### Computed minimum direct gap, ionisation energy and electron affinity for films with (110) faces

Using rSCAN in VASP, we calculated the minimum direct gap, ionisation energy and electron affinity of 13 films with (110) faces, and the results are listed below. Before these calculations, the crystal structures were relaxed with r2SCAN.

```
crystal       crystal structure             film  minimum direct gap (eV)  ionisation energy (eV)  electron affinity (eV)
KCl(110)              rock salt           13.3 Å                      5.1                     6.1                     1.0
Si(110)                    Ia-3  7.0 Å, H-capped                      1.3                     4.9                     3.6
SiGeO4(110)              C222_1           14.9 Å                      4.9                     8.7                     3.8
ZrSnS4(110)                Imma            5.1 Å                      1.6                     6.3                     4.7
InSb(110)           zinc blende           13.8 Å                      0.8                     4.8                     4.0
MgSe(110)           zinc blende            6.3 Å                      3.3                     6.2                     3.1
BeSe(110)           zinc blende            9.2 Å                      3.4                     6.3                     3.6
Mg2Ge(110)         antifluorite           13.5 Å                      0.7                     4.1                     3.4
Ba2S3(110)               I4_1md            8.3 Å                      2.4                     4.6                     2.2
CdO(110)            zinc blende            7.2 Å                      0.9                     5.9                     5.1
MgSnAs2(110)              I-42d           10.8 Å                      1.2                     5.5                     4.4
TiO2(110)              P4_2/mnm           16.2 Å                      2.0                     7.7                     5.7
SrCaPCl(110)             P4/mmm            9.1 Å                      1.1                     3.6                     2.4
```

In most cases, the crystals with a larger minimum direct gap also show a higher ionisation energy. Exceptions exist. For KCl(110), the minimum direct gap is 5.1 eV and the ionisation energy 6.1 eV, for TiO2(110) they are 2.0 eV and 7.7 eV, so the minimum direct gap of KCl(110) is larger while its ionisation energy is lower. For minimum direct gap, the extremes are KCl(110) (5.1 eV), with the largest value, and Mg2Ge(110) (0.7 eV), with the smallest value.